**Formation energy and mean nearest-neighbour distance of crystals that contain cadmium**

The formation energy and mean nearest-neighbour distance of 6 crystals that contain cadmium were calculated with PBEsol in CP2K 2026.2 and are listed below.

```
crystal       structure  formation energy (eV/atom)  mean nearest-neighbour distance (Å)
ZrCd2            I4/mmm                       -0.16                               3.0455
Ba2CdHgSe4       Pmn2_1                       -1.21                               2.7854
AlCd2AuSe4        I-42m                       -0.49                               2.5063
Zn4CdTeS4           R3m                       -0.67                               2.3759
ZnCdSn2O6            R3                       -1.41                               2.0822
MgAl2Ga2CdO8       Imm2                       -2.29                               1.9659
```

Crystals with a higher formation energy mostly have a larger mean nearest-neighbour distance as well. Counterexample: AlCd2AuSe4 and Ba2CdHgSe4. Formation energy: -0.49 eV/atom and -1.21 eV/atom. Mean nearest-neighbour distance: 2.5063 Å and 2.7854 Å. So AlCd2AuSe4 has the higher formation energy and yet the smaller mean nearest-neighbour distance. Range of the formation energy: from -2.29 eV/atom for MgAl2Ga2CdO8 to -0.16 eV/atom for ZrCd2.